## Computed transverse speed of sound, shear modulus and formation energy across crystals of space group Pm-3m

This table covers 7 crystals of space group Pm-3m. It shows transverse speed of sound, shear modulus and formation energy. Each value is an LDA result from GPAW 26.7.0.

```
crystal	transverse speed of sound (km/s)	shear modulus (GPa)	formation energy (eV/atom)
Hg3PbF8	1.565	23.0	-1.8619
Mg3PbSe4	2.608	38.0	-0.9896
Sc4Sb3As	2.762	43.5	-1.0954
Sc4SbAs3	3.159	53.5	-1.3067
LaSc3P4	3.747	58.1	-1.4246
Y4P3S	3.791	68.2	-1.9306
Hf3NbC4	4.196	212.0	-0.9380
```

Knowing the transverse speed of sound of a crystal here does not help predict its formation energy. Formation energy spans from -1.9306 eV/atom for Y4P3S to -0.9380 eV/atom for Hf3NbC4. So Hf3NbC4 has the highest formation energy and Y4P3S the lowest formation energy.